The table lists outward shift of the neighbours, maximum shift of a host atom and defect formation energy for 6 point defects in crystals that contain tantalum, all computed with PBEsol in the unnamed plane-wave code.

| crystal | crystal structure | defect | mean outward shift of neighbours (Å) | max. shift of a host atom (Å) | defect formation energy (eV) |
|---|---|---|---|---|---|
| LiTa2AgTe6 | C2/m | Te vacancy (next to 2 Li, 3 Ta and 7 Te), cell of 29 atoms | 0.050 | 0.7 | 1.9 |
| TaW2Mo2C5 | P3m1 | W vacancy (site 1 of 2), cell of 39 atoms | 0.102 | 0.1 | 6.4 |
| TaB | rock salt | Ta vacancy, cell of 31 atoms | -0.035 | 0.0 | 7.2 |
| Ta2F | Fmmm | F vacancy, cell of 35 atoms | 0.282 | 0.3 | 2.5 |
| TaVC2 | P4/mmm | C vacancy (next to 4 Ta and 2 V), cell of 31 atoms | 0.093 | 0.1 | 0.5 |
| TaNbP2 | Pc | Ta-on-Nb antisite, cell of 32 atoms | -0.001 | 0.0 | 0.2 |

In this set, the defect formation energy shows no clear trend with the maximum shift of a host atom. At 7.2 eV, the defect formation energy of the Ta vacancy in TaB is the highest here. The defect formation energy of the Ta-on-Nb antisite in TaNbP2, 0.2 eV, is the lowest.

Energies refer to neutral defects, and the pure elements serve as the reservoir for exchanged atoms.